Below are the density of states near the Fermi level and work function of 10 films with (10-10) faces that contain carbon. All values come from PBEsol calculations run in GPAW 26.7.0. As input, the calculations used structures previously relaxed with PBE.

```
crystal          crystal structure                     film  DOS within 0.2 eV of the Fermi level (states/eV per atom)  work function (eV)
LiC6(10-10)                 P6/mmm                    7.5 Å                                                        0.3                 5.5
Ta2NbC3(10-10)               P-3m1                   13.7 Å                                                        0.3                 4.2
Hf2TiCN2(10-10)              P-3m1                   11.0 Å                                                        0.4                 3.7
WMoC2(10-10)                 P-3m1                    7.6 Å                                                        0.4                 4.8
Nb3WC2(10-10)                    –   11 Å, W at the surface                                                        0.6                 4.1
HfTiC2(10-10)                 R-3m                    5.5 Å                                                        0.6                 4.0
Ta4W2C3(10-10)                   –    8 Å, W at the surface                                                        0.6                 4.1
Ta4V2C3(10-10)                   –    8 Å, V at the surface                                                        0.7                 3.4
TaNb3C2(10-10)                   –  11 Å, Ta at the surface                                                        0.8                 3.7
Ta2C(10-10)                      –   8 Å, Ta at the surface                                                        0.9                 3.8
```

For the rest of the table the mean density of states near the Fermi level is 0.5 states/eV per atom, whereas the 5 crystals that contain tantalum average 0.7 states/eV per atom. In general, the work function is smaller where the density of states near the Fermi level is higher, with some exceptions. Against this trend, Nb3WC2(10-10) has a higher density of states near the Fermi level than Hf2TiCN2(10-10) (0.6 states/eV per atom and 0.4 states/eV per atom), but its work function of 4.1 eV is larger than the 3.7 eV of Hf2TiCN2(10-10).